## Calculated Young's modulus and minimum optical phonon frequency of crystals of space group Fm-3m

We calculated the Young's modulus and minimum optical phonon frequency of 19 crystals of space group Fm-3m. The calculations used r2SCAN and were run in VASP.

```
crystal    Young's modulus (GPa)  min. optical phonon at Γ (cm⁻¹)
Ca6SiBiN2                  111.9                             61.1
Li3Bi                       55.7                            155.3
Ba2BiAsO6                  183.6                             60.1
Ba2ZrTiO6                  267.1                            120.4
Ba2TiPbO6                  223.1                             62.8
Ba2HfTiO6                  278.7                            124.4
AlMo3                      186.8                            178.3
Ba2TiNbO6                  267.8                            127.3
Ba2BiPO6                   194.7                            108.8
Cs2SnI6                     13.8                             12.0
HfVF6                       95.3                            −32.6
Cs2PdF6                     20.6                             64.9
Li3Sb                       65.8                            167.0
LaMg3                       69.1                            170.5
Ba2YNbO6                   214.1                            −79.6
W3Mo                       390.7                            175.1
V3Mo                        90.2                            230.5
Li3Ge                       60.6                            218.8
Li3Pb                       44.3                            194.4
```

Of all crystals in the table, W3Mo has the highest Young's modulus and Cs2SnI6 the lowest. The data give no clear trend between the Young's modulus and the minimum optical phonon frequency. The mean Young's modulus is 259.2 GPa for the 4 crystals that contain titanium, and 119.8 GPa for the others. Some phonon frequencies in the table may be negative. These are imaginary frequencies, and they mean the structure is not stable in this form. Some of these crystals exist only on paper. The calculations do not show whether all of them can be made.